This table holds 6 point defects in crystals that contain oxygen. Each row gives the outward shift of the neighbours, defect formation energy and maximum shift of a host atom, calculated with vdW-DF-C09 in SIESTA 5.4.2.

```
crystal	crystal structure	defect	mean outward shift of neighbours (Å)	defect formation energy (eV)	max. shift of a host atom (Å)
Ta2O5	Cmmm	O vacancy (site 3 of 3), cell of 27 atoms	-0.2	2.5	0.22
Sr2Pb2SO3	Fmm2	S vacancy, cell of 31 atoms	-0.2	3.3	0.57
GeSn3O8	Pmmm	O vacancy (site 3 of 4), cell of 23 atoms	-0.1	4.0	0.45
Si3SnO8	Cmmm	O vacancy (next to 3 Si), cell of 23 atoms	0.0	6.5	0.12
AlInO3	R32	In vacancy, cell of 39 atoms	0.1	7.5	0.49
TaNbO5	Pm	Nb vacancy, cell of 27 atoms	0.3	15.0	1.43
```

The outward shift of the neighbours and the defect formation energy tend to rise together. A larger outward shift of the neighbours usually goes with a higher defect formation energy. The defect formation energy of the Nb vacancy in TaNbO5 is 15.0 eV. This is the highest value here. The lowest value belongs to the O vacancy in Ta2O5, at 2.5 eV.

All defects here are neutral, and we take their energies for atoms exchanged with the pure elements.